For 7 crystals of space group P-62m, the band gap and lattice parameter a were calculated with PBE+D3(BJ), using CP2K 2026.2, and the results are collected in the following table. The mean atomic mass is included for reference. It is derived from the formula, not from the calculations.

| crystal | band gap (eV) | mean atomic mass (u) | a (Å) |
|---|---|---|---|
| CaAgAs | 0.0 | 74.29 | 7.15 |
| CaCdGe | 0.0 | 75.04 | 7.28 |
| NaS | 0.8 | 27.52 | 7.53 |
| CaCdSn | 0.0 | 90.40 | 7.64 |
| CaCdSb | 0.0 | 91.42 | 7.91 |
| BaCl2 | 4.7 | 69.41 | 8.12 |
| K5AgSe3 | 1.2 | 60.03 | 8.81 |

In general, a larger lattice parameter a goes together with a larger band gap. An exception is CaCdSb. Its lattice parameter a of 7.91 Å exceeds the 7.53 Å of NaS, but its band gap, 0.0 eV, is smaller than that of NaS, 0.8 eV. The lattice parameter a is largest for K5AgSe3, at 8.81 Å, and smallest for CaAgAs, at 7.15 Å.